The table holds the mean nearest-neighbour distance and shear modulus of 11 crystals that contain rhenium. All values are my own calculations with PET-OMat-S, run in UPET 0.3.1.

| crystal | structure | mean nearest-neighbour distance (Å) | shear modulus (GPa) |
|---|---|---|---|
| Zn2Re2O7 | Fd-3m | 2.008 | 63.87 |
| AlGaNi4Re2 | C2/m | 2.564 | 63.30 |
| TaRe2 | CdI2 type | 2.725 | 120.35 |
| ReMoO6 | P6/mmm | 1.899 | 103.92 |
| Re2SiGe | P2_1 | 2.440 | 88.24 |
| CoReGe2 | P2_1 | 2.419 | 72.69 |
| Cr3Re | P4/mmm | 2.537 | 123.56 |
| Zn2AuRe | P4/mmm | 2.725 | 30.55 |
| Re2MoO9 | Cmmm | 1.894 | 102.96 |
| Pt9Re | P-6m2 | 2.770 | 47.40 |
| Fe3Pt2Re3 | Amm2 | 2.571 | 119.34 |

There is no clear tendency linking the mean nearest-neighbour distance to the shear modulus among these crystals. Of all entries, Cr3Re comes out with the highest shear modulus (123.56 GPa), while Zn2AuRe has the lowest (30.55 GPa). The shear modulus hardly differs between Zn2Re2O7 (63.87 GPa) and AlGaNi4Re2 (63.30 GPa), while the mean nearest-neighbour distance does, 2.008 Å against 2.564 Å.